## Results for crystals that contain chlorine: mean nearest-neighbour distance, minimum direct gap and density

Calculated with optB88-vdW in SIESTA, the mean nearest-neighbour distance, minimum direct gap and density of 8 crystals that contain chlorine are collected in the table below. Mean atomic masses in the table follow from the formulas and are not results of the calculations.

| crystal | mean nearest-neighbour distance (Å) | minimum direct gap (eV) | density (g/cm³) | mean atomic mass (u) |
|---|---|---|---|---|
| HfNCl (R-3m) | 2.33 | 2.5 | 7.3 | 75.98 |
| HgCl2 (R-3m) | 2.73 | 2.3 | 5.7 | 90.50 |
| AgBiCl4 (C2/m) | 2.75 | 1.3 | 4.8 | 76.44 |
| LiAg3Cl4 (P-43m) | 2.47 | 2.1 | 3.8 | 59.04 |
| Mg2ZnCl6 (C2/m) | 2.50 | 4.8 | 2.8 | 36.30 |
| RbK2BiCl6 (Fm-3m) | 3.01 | 3.9 | 2.6 | 58.53 |
| K2BrCl (C2/m) | 3.18 | 4.6 | 2.4 | 48.39 |
| LiCl (rock salt) | 2.57 | 6.4 | 2.1 | 21.20 |

Where the mean atomic mass is higher, the density tends to be higher too. HgCl2 and HfNCl go against this tendency. The mean atomic mass of HgCl2 is higher (90.50 u against 75.98 u), but its density is lower (5.7 g/cm³ against 7.3 g/cm³).

Comparing HgCl2 and HfNCl, the heavier atoms of HgCl2 would raise its density, but they take up more room (26.38 Å³ against 17.18 Å³ per atom). As density is the mean atomic mass over the volume per atom, this makes HgCl2 the less dense of the two. With 7.3 g/cm³, HfNCl has the highest density listed, while LiCl has the lowest at 2.1 g/cm³. With almost equal mean atomic mass (75.98 u for HfNCl, 76.44 u for AgBiCl4), the two still differ clearly in density: 7.3 g/cm³ and 4.8 g/cm³.